**Crystals that contain phosphorus: formation energy, band gap and mean nearest-neighbour distance**

Using HSE06 in the unnamed code, the formation energy, band gap and mean nearest-neighbour distance were calculated for 8 crystals that contain phosphorus, and these values make up the table below.

<table>
<tr><th>crystal</th><th>structure</th><th>formation energy (eV/atom)</th><th>band gap (eV)</th><th>mean nearest-neighbour distance (Å)</th></tr>
<tr><td>LaZnPO</td><td>P4/nmm</td><td>-2.0109</td><td>1.5</td><td>2.4247</td></tr>
<tr><td>Ca2PN3</td><td>Cmce</td><td>-1.1746</td><td>3.9</td><td>1.9021</td></tr>
<tr><td>ZnP2</td><td>Pna2_1</td><td>-0.3242</td><td>2.2</td><td>2.2383</td></tr>
<tr><td>Al2Ga4Sb3P3</td><td>P3m1</td><td>-0.3035</td><td>0.2</td><td>2.4619</td></tr>
<tr><td>MgSn2P2</td><td>R-3m</td><td>-0.2221</td><td>0.0</td><td>2.6811</td></tr>
<tr><td>Ag3PSe4</td><td>Pmn2_1</td><td>-0.2036</td><td>1.3</td><td>2.3790</td></tr>
<tr><td>Ga3InP4</td><td>Pm-3m</td><td>0.0368</td><td>0.0</td><td>2.6127</td></tr>
<tr><td>AlGaPN</td><td>I-4m2</td><td>0.1218</td><td>0.0</td><td>2.2915</td></tr>
</table>

Among the 3 crystals that contain gallium, the band gap averages 0.1 eV, whereas the other crystals average 1.8 eV. Crystals with a higher formation energy tend to have a smaller band gap, although this is a general tendency and not a strict rule. When Ca2PN3 and LaZnPO are compared, the tendency is reversed: Ca2PN3 has the higher formation energy, -1.1746 eV/atom against -2.0109 eV/atom, yet its band gap is larger, 3.9 eV against 1.5 eV.